### Computed gap between filled and empty levels and maximum shift of a host atom for point defects in crystals that contain magnesium

The gap between filled and empty levels and maximum shift of a host atom of 15 point defects in crystals that contain magnesium fill the table below. None of these numbers is measured. VASP computes them all with PBE.

| crystal | crystal structure | defect | gap between filled and empty levels (eV) | max. shift of a host atom (Å) |
|---|---|---|---|---|
| Mg2Zr3O8 | P6_3mc | O interstitial, cell of 27 atoms | 3.50 | 0.4 |
| MgV2O6 | C2/m | O vacancy (5-fold site), cell of 26 atoms | 0.19 | 0.4 |
| CsMgCl3 | P6_3/mmc | Cu interstitial, cell of 31 atoms | 0.12 | 0.3 |
| Mg3Zn4O7 | R3m | Mg vacancy (site 1 of 3), cell of 41 atoms | 0.00 | 0.3 |
| Mg2TiSiO6 | Cm | O vacancy (next to 1 Si), cell of 29 atoms | 0.82 | 0.3 |
| Mg4Te3S | P3m1 | H interstitial, cell of 33 atoms | 0.43 | 0.3 |
| MgIn2O4 | spinel | In vacancy, cell of 27 atoms | 0.00 | 0.2 |
| MgGeO3 | R32 | Ge vacancy, cell of 39 atoms | 0.00 | 0.2 |
| SrMg2FeH8 | P-3m1 | Li interstitial, cell of 37 atoms | 0.00 | 0.2 |
| MgZn2HgS4 | P3m1 | Cu interstitial, cell of 33 atoms | 0.00 | 0.1 |
| Mg3Cd3SeS5 | P3m1 | Mg vacancy (next to 1 S and 3 Se), cell of 35 atoms | 0.00 | 0.1 |
| BaMg2Bi2 | P-3m1 | Ba vacancy, +1.5% biaxial strain in the (0001) plane, cell of 29 atoms | 0.00 | 0.1 |
| MgF2 | rutile | F vacancy, +1.5% biaxial strain in the (001) plane, cell of 23 atoms | 0.47 | 0.0 |
| MgZnO2 | R-3m | Mg-on-Zn antisite, cell of 32 atoms | 2.23 | 0.0 |
| Mg4SiGe | P4/mmm | Ge-on-Si antisite, cell of 24 atoms | 0.08 | 0.0 |

This set of crystals reveals no clear connection between the gap between filled and empty levels and the maximum shift of a host atom.